## Table of minimum direct gap and formation energy for crystals that contain oxygen

I calculated the minimum direct gap and formation energy for 11 crystals that contain oxygen with optPBE-vdW, using VASP 6.6.1, and list the results below.

| crystal | minimum direct gap (eV) | formation energy (eV/atom) |
|---|---|---|
| GaCuO2 (R-3m) | 1.512 | -1.4938 |
| Sr2ScBiO6 (R-3) | 1.871 | -2.6743 |
| LaInAu2O4 (C2/m) | 1.309 | -1.7181 |
| CO (P2_13) | 5.878 | -0.5381 |
| CdTiO3 (I4/mcm) | 1.744 | -2.4230 |
| LuCuO2 (R-3m) | 2.897 | -2.5698 |
| HfCdO3 (I4/mcm) | 1.198 | -2.6658 |
| SrSiO3 (cubic perovskite) | 3.207 | -2.9315 |
| SiPbO3 (cubic perovskite) | 3.310 | -1.9515 |
| KInO2 (R-3m) | 0.756 | -1.4722 |
| InAgO2 (R-3m) | 0.932 | -1.2088 |

In this set, knowing the minimum direct gap of a crystal tells little about its formation energy. The minimum direct gap is largest for CO and smallest for KInO2.